**Calculated values for arsenic-doped crystals that contain zinc: change in volume per atom and substitution energy**

Here we turn to 9 arsenic-doped crystals that contain zinc. Their change in volume per atom and substitution energy, as listed in the table, come from calculations with MACE-MPA-0 performed in MACE.

| crystal | crystal structure | defect | change in volume (%) | substitution energy (eV) |
|---|---|---|---|---|
| ZnCd6Se3S4 | R3m | As-doped, cell of 42 atoms | 0.899 | 1.38 |
| ZnHg2Te3 | Cm | As-doped, cell of 24 atoms | -2.144 | 0.71 |
| ZnHg3Se2S2 | Pmm2 | As-doped, cell of 32 atoms | -0.068 | 0.97 |
| Zn3Ga2Se6 | R3 | As-doped, cell of 33 atoms | 0.236 | 1.52 |
| ZnAg2GeTe4 | I-4 | As-doped, cell of 32 atoms | -1.449 | 0.71 |
| Zn3Cd8HgSe10S2 | P1 | As-doped, cell of 24 atoms | 0.145 | 1.27 |
| Zn2Cd2Te3Se | R3m | As-doped, cell of 32 atoms | 0.185 | 1.19 |
| KZn2BBr2O3 | R32 | As-doped, cell of 36 atoms | 0.971 | 5.44 |
| Li3Zn | Fm-3m | As-doped, cell of 32 atoms | -2.091 | -1.90 |

Broadly speaking, change in volume per atom and substitution energy move together: the crystals whose change in volume per atom is larger mostly show a higher substitution energy. Counter to this trend, the change in volume per atom of As-doped ZnCd6Se3S4 (0.899 %) is larger than that of As-doped Zn3Ga2Se6 (0.236 %), and yet the substitution energy of As-doped ZnCd6Se3S4 (1.38 eV) is lower than that of As-doped Zn3Ga2Se6 (1.52 eV). At the upper end of the change in volume per atom values stands As-doped KZn2BBr2O3 with 0.971 %. The lower end is held by As-doped ZnHg2Te3, with -2.144 %.

Each defect is taken as neutral, and its energy is stated for atoms exchanged with the pure elements.